For 9 crystals that contain lead, the density and volume per atom were calculated with PBE in GPAW. The results are given in the following table. The mean atomic mass is included for reference. It is determined by the formula, not by the calculations.

| crystal | structure | mean atomic mass (u) | density (g/cm³) | volume per atom (Å³) |
|---|---|---|---|---|
| YMgAuPb | F-43m | 129.3 | 9.095 | 23.62 |
| HgPb2Se3 | Immm | 142.0 | 8.385 | 28.12 |
| Li2ZnAg4Pb | R-3m | 89.7 | 8.293 | 17.97 |
| Pb2SeS | R-3m | 131.4 | 7.677 | 28.41 |
| SnPb3Se4 | Pm-3m | 132.0 | 7.448 | 29.44 |
| Ge2Pb | P-6m2 | 117.5 | 6.539 | 29.84 |
| Cs2HgPbF6 | P4/mmm | 78.8 | 5.949 | 21.98 |
| Ge6SnPb | Pm | 95.2 | 5.710 | 27.69 |
| GePbCO6 | P2 | 43.1 | 4.992 | 14.33 |

The largest volume per atom in the table belongs to Ge2Pb (29.84 Å³). The smallest belongs to GePbCO6 (14.33 Å³). In general, crystals with a larger volume per atom also have a higher mean atomic mass, although the relation is not strict. The tendency is not followed by Ge2Pb and HgPb2Se3. Here Ge2Pb has the larger volume per atom, 29.84 Å³ compared with 28.12 Å³, while its mean atomic mass of 117.5 u is lower than the value of 142.0 u for HgPb2Se3. For the 3 crystals in the table that contain selenium, the mean volume per atom amounts to 28.66 Å³. The remaining crystals average 22.57 Å³. A close match in volume per atom does not imply a close match in mean atomic mass. The volume per atom of HgPb2Se3 is 28.12 Å³ and that of Ge6SnPb is 27.69 Å³, while the corresponding mean atomic masses are 142.0 u and 95.2 u.